The following table contains lattice parameter c and effective electron mass for 8 crystals of space group R-3c that contain oxygen. The values were calculated with ABINIT at the PBEsol level. The mean atomic mass is not a result of the calculations but follows directly from the formula.

\begin{tabular}{lrrr}
\hline
crystal & c (Å) & electron mass (mₑ) & mean atomic mass (u) \\
\hline
GaBO3 & 14.164 & 0.6 & 25.71 \\
TeO3 & 13.197 & 0.4 & 43.90 \\
ScBO3 & 15.197 & 1.4 & 20.75 \\
Ga2O3 & 13.445 & 0.2 & 37.49 \\
LuBO3 & 16.048 & 0.5 & 46.76 \\
AlInO3 & 12.838 & 0.3 & 37.96 \\
LiBiO3 & 14.261 & 0.5 & 52.78 \\
Al2O3 & 13.033 & 0.4 & 20.39 \\
\hline
\end{tabular}

Crystals with a larger effective electron mass tend to have a larger lattice parameter c as well. Against this trend, the lattice parameter c of Al2O3 (13.033 Å) is smaller than that of Ga2O3 (13.445 Å), even though the effective electron mass of Al2O3 (0.4 mₑ) is larger than that of Ga2O3 (0.2 mₑ). When the 3 crystals that contain boron are taken separately, their mean effective electron mass is 0.8 mₑ, against 0.4 mₑ for all others. The effective electron mass ranges from 0.2 mₑ for Ga2O3 to 1.4 mₑ for ScBO3.